**Density, volume per atom and formation energy computed for crystals of space group P-6m2**

Calculations with MACE-MPA-0 in MACE were carried out for 9 crystals of space group P-6m2, and the resulting density, volume per atom and formation energy are tabulated below. The mean atomic mass is not a calculated result but follows from the formula.

```
crystal	density (g/cm³)	volume per atom (Å³)	mean atomic mass (u)	formation energy (eV/atom)
Co6NiPt	10.9	11.60	75.9	-0.03
Co3Ir	12.7	12.10	92.3	0.05
CuRu5	11.5	13.69	94.8	0.10
InNi4Bi	10.4	14.92	93.1	0.10
Nb2AsP	7.4	16.37	72.9	-0.85
Al4AsPS3	2.9	19.62	34.4	-0.40
Mg14GaSb	2.5	22.47	33.2	-0.05
SrPbP	6.1	29.55	108.6	-0.42
CsBa2AsCl2	3.9	39.34	92.2	-1.76
```

The density mostly decreases as the volume per atom increases. This does not hold for SrPbP and Al4AsPS3. The volume per atom of SrPbP is larger, 29.55 Å³ against 19.62 Å³, while its density is higher, 6.1 g/cm³ against 2.9 g/cm³. Although more volume per atom is found for SrPbP than for Al4AsPS3, the density of SrPbP is higher. The mean atomic mass accounts for this, at 108.6 u for SrPbP and 34.4 u for Al4AsPS3.